**Computed effective hole mass and band gap of crystals that contain vanadium**

Calculations with VASP at the mBJ level supply the effective hole mass and band gap of the 6 crystals that contain vanadium assembled in the table. All crystals were first relaxed at the r2SCAN level, and these structures were then used throughout.

| crystal | structure | hole mass (mₑ) | band gap (eV) |
|---|---|---|---|
| V2Zn3O8 | Cmce | 2.1 | 3.4 |
| Li7VO6 | R3 | 1.4 | 2.9 |
| V2ZnO6 | C2/m | 1.5 | 2.7 |
| NbVO5 | Cm | 2.6 | 2.6 |
| VInO4 | Cmmm | 2.2 | 1.6 |
| BiVO4 | Cmmm | 0.2 | 0.4 |

BiVO4 has the smallest band gap in the table, 0.4 eV, whereas that of V2Zn3O8, 3.4 eV, is the largest. No consistent connection between the band gap and the effective hole mass emerges from these data.